The band gaps of 6 crystals of space group P2_1 appear in the table that follows. They come from calculations with SCAN, carried out in VASP. The crystal structures had been relaxed beforehand with PBEsol. We should add that the mean atomic mass comes from the formula of each crystal rather than from the calculations.

```
crystal	mean atomic mass (u)	band gap (eV)
Li2H2SeO5	17.49	4.7
SnSiO4	35.13	3.0
Ni4Si3Ge	48.96	0.0
HfNbNO3	55.57	2.9
CoIrSi2	76.83	0.0
Pd2SiGe	78.39	0.0
```

Of the crystals listed, 3 contain oxygen. Their mean band gap is 3.5 eV, against 0.0 eV for the others. As a general tendency, where the mean atomic mass is higher, the band gap is smaller. This does not hold for every pair. Although the mean atomic mass of HfNbNO3 (55.57 u) is higher than that of Ni4Si3Ge (48.96 u), the band gap of HfNbNO3 is larger: 2.9 eV against 0.0 eV.